## Table of band gap and mean nearest-neighbour distance for a set of crystals of space group P3m1

Listed below are the band gap and mean nearest-neighbour distance of 8 crystals of space group P3m1. All values are calculated, with PBEsol as the method and VASP 6.6.1 as the program.

| crystal | band gap (eV) | mean nearest-neighbour distance (Å) |
|---|---|---|
| AlGa3SbN3 | 0.0 | 2.027 |
| Be2CdHgS4 | 0.9 | 2.233 |
| Cd5HgSe2S4 | 0.3 | 2.548 |
| In6SbAs2P3 | 0.0 | 2.587 |
| Cu3AgPt2 | 0.0 | 2.594 |
| Ge2SnPb3 | 0.0 | 2.709 |
| Cd3HgTe4 | 0.2 | 2.813 |
| CaMgCdSb2 | 0.6 | 2.926 |

The values of mean nearest-neighbour distance and band gap do not appear to be related in any systematic way here. For the 4 entries that contain cadmium, the mean band gap amounts to 0.5 eV, as against 0.0 eV for the remainder.